**On the volume per atom, Fermi velocity and density of states near the Fermi level of crystals of two elements**

This table holds calculated volume per atom, Fermi velocity and density of states near the Fermi level for 10 crystals of two elements, obtained with WC in GPAW.

| crystal | structure | volume per atom (Å³) | mean Fermi velocity (×10⁵ m/s) | DOS within 0.2 eV of the Fermi level (states/eV per atom) |
|---|---|---|---|---|
| PdPt2 | P-3m1 | 15.0 | 3.5 | 1.897 |
| LaO | rock salt | 16.6 | 7.1 | 0.495 |
| TiGa | P4/nmm | 16.1 | 2.7 | 0.920 |
| PtBi | NiAs type | 22.7 | 9.2 | 0.463 |
| Al2Mo | I4/mmm | 15.2 | 3.0 | 0.923 |
| MgSc | CsCl type | 22.6 | 3.0 | 1.226 |
| BP | NiAs type | 10.2 | 10.5 | 0.271 |
| VN | rock salt | 8.6 | 4.4 | 0.820 |
| LaMg3 | Fm-3m | 25.7 | 5.4 | 0.518 |
| PtRh | P4/nmm | 14.5 | 3.4 | 1.689 |

The volume per atom ranged from 8.6 Å³ for VN to 25.7 Å³ for LaMg3. In this set, the volume per atom did not follow the density of states near the Fermi level in any recognisable pattern.